# Mean nearest-neighbour distance and birefringence: values for crystals of three elements

Calculations with PBE in VASP supplied the mean nearest-neighbour distance and birefringence shown below for 10 crystals of three elements. The column of mean atomic mass is fixed by the formula of each crystal and is not a computed result.

| crystal | structure | mean atomic mass (u) | mean nearest-neighbour distance (Å) | birefringence, extraordinary less ordinary index |
|---|---|---|---|---|
| AlBN2 | P-4m2 | 16.5 | 1.7026 | 0.005 |
| Na8SO3 | Pm-3m | 22.0 | 2.5147 | 0.000 |
| SiAs2O7 | P6_3/m | 29.0 | 1.7167 | -0.001 |
| Ca3PCl3 | Pm-3m | 36.8 | 2.8566 | 0.000 |
| KSbO3 | R-3 | 41.8 | 2.1460 | -0.207 |
| BaCaF4 | P4/mmm | 42.2 | 2.4948 | 0.009 |
| Hf3TiO8 | I-42m | 59.3 | 1.9814 | -0.147 |
| CsNaS | P4/nmm | 62.7 | 3.1235 | -0.004 |
| HfSnO3 | cubic perovskite | 69.0 | 2.2387 | 0.000 |
| TiPtSi | half-Heusler | 90.3 | 2.5535 | 0.000 |

In this table the highest birefringence belongs to BaCaF4 (0.009) and the lowest to KSbO3 (-0.207). Sorting the crystals by mean atomic mass leaves the birefringence without any clear pattern. Crystals that contain oxygen, 5 in number, show a mean birefringence of -0.071, compared with 0.002 for the rest. With a mean atomic mass of 41.8 u, KSbO3 nearly matches BaCaF4 (42.2 u). Its birefringence of -0.207, however, is clearly different from the 0.009 of BaCaF4.